# Crystals that contain hafnium: longitudinal speed of sound, shear modulus and birefringence

The values below are calculated, not measured. They give the longitudinal speed of sound, shear modulus and birefringence of 10 crystals that contain hafnium, from PBE runs in VASP.

```
crystal           structure  longitudinal speed of sound (km/s)  shear modulus (GPa)  birefringence, extraordinary less ordinary index
CsRbHfF6               P3m1                                2.58                 8.73                                            -0.018
ZrHfCd2O6                R3                                5.12                39.53                                            -0.080
HfTiPb2O6             Fm-3m                                5.34                68.86                                             0.000
Hf3TiO8               P-43m                                5.69                52.06                                             0.000
NaLaHf2O6            P4/mmm                                6.17                85.06                                            -0.045
HfO2                 rutile                                6.20               103.67                                             0.136
Ba2HfTiO6             Fm-3m                                6.43               101.66                                             0.000
CaHfO3     cubic perovskite                                6.74                93.68                                             0.000
Sr2HfTiO6             Fm-3m                                6.90                99.58                                             0.000
HfSi2SnO8             I-4m2                                7.32                94.14                                             0.036
```

Of all crystals here, HfO2 has the highest birefringence. Its value is 0.136. The lowest birefringence belongs to ZrHfCd2O6, with -0.080. The table shows a trend. When the birefringence is higher, the shear modulus is mostly higher too. Among the departures from this tendency is Hf3TiO8. Its birefringence of 0.000 exceeds the -0.045 of NaLaHf2O6, whereas its shear modulus (52.06 GPa) is lower than the 85.06 GPa found for NaLaHf2O6.